This table collects our MACE-MPA-0 results for the change in volume per atom, distance to the site's neighbours and substitution energy of 8 manganese-doped crystals that contain cobalt. We run all calculations in MACE 0.3.16.

| crystal | crystal structure | defect | change in volume (%) | mean distance to neighbours (Å) | substitution energy (eV) |
|---|---|---|---|---|---|
| YGa5Co | P4/mmm | Mn-doped, cell of 28 atoms | 0.96 | 2.510 | 0.775 |
| Al3Co | P4/mmm | Mn-doped, cell of 32 atoms | 0.83 | 2.597 | 0.771 |
| CoNiSi4 | R-3m | Mn-doped, cell of 24 atoms | 0.47 | 2.344 | 0.891 |
| CoSi | P2_13 | Mn-doped, cell of 32 atoms | 0.36 | 2.534 | 0.297 |
| FeCo2Ge | Heusler | Mn-doped, cell of 32 atoms | 0.23 | 2.492 | 0.269 |
| V3Co2NiSi3 | P3m1 | Mn-doped, cell of 36 atoms | 0.14 | 2.364 | 0.028 |
| CoWP | Pnma | Mn-doped, cell of 24 atoms | -0.12 | 2.242 | -0.308 |
| CrCo2Si | Heusler | Mn-doped, cell of 32 atoms | -0.36 | 2.447 | -0.558 |

The change in volume per atom tends to rise with the substitution energy: where the substitution energy is higher, the change in volume per atom is mostly larger too. Mn-doped CoNiSi4 and Mn-doped YGa5Co go against this tendency. The substitution energy of Mn-doped CoNiSi4 is higher (0.891 eV against 0.775 eV), yet its change in volume per atom is smaller (0.47 % against 0.96 %). Of all entries, Mn-doped CoNiSi4 shows the highest substitution energy (0.891 eV) and Mn-doped CrCo2Si the lowest substitution energy (-0.558 eV).